**Table of basal-plane Drude plasma energy and elastic constant C11 for crystals that contain germanium**

We calculated the basal-plane Drude plasma energy and elastic constant C11 of 9 crystals that contain germanium with PBEsol in VASP 6.6.1. The results are collected in the table.

```json
[
  {"crystal": "SrGeSn", "structure": "P-6m2", "basal-plane Drude plasma energy (eV)": 5.54, "C11 (GPa)": 54.0},
  {"crystal": "CaNi2Ge2", "structure": "I4/mmm", "basal-plane Drude plasma energy (eV)": 5.30, "C11 (GPa)": 167.5},
  {"crystal": "SrNi2Ge2", "structure": "I4/mmm", "basal-plane Drude plasma energy (eV)": 5.30, "C11 (GPa)": 168.6},
  {"crystal": "PtGeO2", "structure": "R-3m", "basal-plane Drude plasma energy (eV)": 4.99, "C11 (GPa)": 188.5},
  {"crystal": "VSiGe", "structure": "P4/nmm", "basal-plane Drude plasma energy (eV)": 4.83, "C11 (GPa)": 244.7},
  {"crystal": "TaNbGe", "structure": "P3m1", "basal-plane Drude plasma energy (eV)": 4.72, "C11 (GPa)": 211.2},
  {"crystal": "Ru2Ge3", "structure": "I4/mmm", "basal-plane Drude plasma energy (eV)": 4.68, "C11 (GPa)": 197.5},
  {"crystal": "WMoGe", "structure": "R3m", "basal-plane Drude plasma energy (eV)": 4.05, "C11 (GPa)": 276.8},
  {"crystal": "TaNiGe", "structure": "P6_3mc", "basal-plane Drude plasma energy (eV)": 1.50, "C11 (GPa)": 329.8}
]
```

The basal-plane Drude plasma energy and the elastic constant C11 tend to run in opposite directions: a higher basal-plane Drude plasma energy usually comes with a lower elastic constant C11. VSiGe does not follow this tendency: its basal-plane Drude plasma energy is higher than that of Ru2Ge3 (4.83 eV compared with 4.68 eV), yet its elastic constant C11 is higher (244.7 GPa compared with 197.5 GPa). In this set, TaNiGe has the lowest basal-plane Drude plasma energy, 1.50 eV, and SrGeSn the highest, 5.54 eV.